Calculations with SevenNet-l3i5 in SevenNet 0.13.0 yield the elastic constant C12, elastic constant C11 and volume per atom of 15 crystals that contain antimony, which the table collects. The column of mean atomic mass follows from the chemical formula and was not calculated.

| crystal | structure | mean atomic mass (u) | C12 (GPa) | C11 (GPa) | volume per atom (Å³) |
|---|---|---|---|---|---|
| Ga5SbAs3P | R3m | 73 | 42.61 | 103.8 | 24.19 |
| AlGa4SbAs4 | I-4m2 | 73 | 31.55 | 99.5 | 24.89 |
| Ga3SbAsP | P3m1 | 73 | 43.50 | 103.1 | 24.46 |
| MnNi2Sb | Heusler | 74 | 110.63 | 83.0 | 13.92 |
| Ni9Sn2Sb | I4/mmm | 74 | 140.19 | 223.9 | 12.96 |
| VFeCu2Sb2 | P4mm | 80 | 96.64 | 117.5 | 16.26 |
| Ga3SbAs2 | P3m1 | 80 | 36.87 | 90.7 | 25.61 |
| Sr2SbCl | P4/mmm | 83 | 21.68 | 68.0 | 34.74 |
| Ga2SbAs | P-4m2 | 84 | 26.62 | 82.7 | 26.60 |
| Ga2SbAs | P3m1 | 84 | 29.33 | 74.1 | 26.67 |
| Ga5BiSb4 | R3m | 104 | 12.91 | 45.7 | 30.35 |
| In5Sb4As | R3m | 114 | 30.81 | 58.0 | 35.22 |
| SrSn2Sb2 | P-3m1 | 114 | 39.13 | 33.5 | 34.01 |
| HfCrSb2 | P-3m1 | 119 | 54.68 | 93.3 | 22.26 |
| AgAu2Sb | P-6m2 | 156 | 85.63 | 92.6 | 20.25 |

The elastic constant C11 ranges from 33.5 GPa for SrSn2Sb2 to 223.9 GPa for Ni9Sn2Sb. Crystals with a higher elastic constant C11 tend to have a smaller volume per atom, though not without exception. The tendency does not hold for Ga3SbAsP and MnNi2Sb. Although Ga3SbAsP has a higher elastic constant C11 (103.1 GPa, compared with 83.0 GPa), its volume per atom is larger: 24.46 Å³ against 13.92 Å³. Similar elastic constants C11, 83.0 GPa and 82.7 GPa, go with clearly different volumes per atom in MnNi2Sb and Ga2SbAs (P-4m2): 13.92 Å³ and 26.60 Å³.